# Calculated distance to the site's neighbours and maximum gap near the Fermi level of point defects in crystals that contain sulfur

Calculations with PBEsol in VASP 6.6.1 gave the distance to the site's neighbours and maximum gap near the Fermi level listed here for 11 point defects in crystals that contain sulfur.

| crystal | crystal structure | defect | mean distance to neighbours (Å) | max. gap near the Fermi level (eV) |
|---|---|---|---|---|
| La2SO2 | P-3m1 | 16.7% As, +3% biaxial strain in the (0001) plane | 3.105 | 1.95 |
| Mg2Zn2Se3S | P3m1 | N-doped, cell of 32 atoms | 2.011 | 1.79 |
| MoS2 | – | P-doped, sheet, cell of 36 atoms | 2.426 | 1.76 |
| Li2NbAgS4 | P-42m | 25% Br | 2.804 | 1.62 |
| Zn2CdS3 | P3m1 | Cu-doped, cell of 36 atoms | 2.253 | 1.30 |
| SrB4S7 | Pmn2_1 | 7.14% As | 2.086 | 1.15 |
| ZnS | wurtzite | 12.5% Sb | 2.685 | 0.73 |
| MgHgS2 | R3m | Tl-doped, +1.5% biaxial strain in the (0001) plane, cell of 28 atoms | 2.669 | 0.60 |
| RuS2 | Pa-3 | Se-doped, cell of 24 atoms | 2.366 | 0.46 |
| LiTaS2 | P6_3/mmc | Mg-doped, cell of 32 atoms | 2.544 | 0.45 |
| Zn5SeS4 | R3m | 25% Cl | 2.625 | 0.27 |

The distance to the site's neighbours is largest for La2SO2 with 16.7% As (3.105 Å) and smallest for N-doped Mg2Zn2Se3S (2.011 Å). Here the distance to the site's neighbours shows no consistent relation to the maximum gap near the Fermi level.